Below are the density and birefringence of 19 crystals of four elements. All values were calculated with r2SCAN in the unnamed plane-wave code.

| crystal | density (g/cm³) | birefringence, extraordinary less ordinary index |
|---|---|---|
| BaBiAsO6 (P312) | 6.2 | −0.2793 |
| SrCaTi2O6 (R3) | 4.2 | −0.2174 |
| TiZn2SnO6 (R3) | 6.0 | −0.1648 |
| SrCa3Nb2O9 (P-3m1) | 4.0 | −0.1564 |
| HfZn2SnO6 (R3) | 7.6 | −0.1060 |
| ScAlSb2O6 (R3m) | 5.2 | −0.0974 |
| ScInW2O8 (P-3m1) | 5.0 | −0.0787 |
| Li3TaSe3S (R3m) | 3.3 | −0.0291 |
| Ba2LaTaO6 (R-3) | 7.1 | −0.0258 |
| Cs2LiGaF6 (P-3m1) | 4.5 | −0.0068 |
| Sr2ScNbO6 (Fm-3m) | 5.1 | 0.0000 |
| CsRbSnCl6 (F-43m) | 3.3 | 0.0000 |
| Li4Zn4As3P (P-43m) | 4.5 | 0.0000 |
| Sr2HfGeO6 (Fm-3m) | 7.0 | 0.0000 |
| BaSrTi2O6 (Fm-3m) | 5.6 | 0.0000 |
| KLiTa2O6 (Fm-3m) | 6.7 | 0.0000 |
| Sr2ZrTiO6 (Fm-3m) | 5.2 | 0.0000 |
| SrAl2Ge2O8 (P-3) | 3.6 | 0.0006 |
| La2HSe2F (P-6m2) | 6.1 | 0.0202 |

The birefringence of La2HSe2F, 0.0202, is the highest value in the table, and that of BaBiAsO6, -0.2793, is the lowest. The birefringence does not follow the density in any clear way for these crystals. With a density of 6.0 g/cm³, TiZn2SnO6 is very close to La2HSe2F (6.1 g/cm³), but its birefringence of -0.1648 differs clearly from the 0.0202 of La2HSe2F. Taking the 14 crystals that contain oxygen separately, their mean birefringence is -0.0804, compared with -0.0031 for the remaining crystals.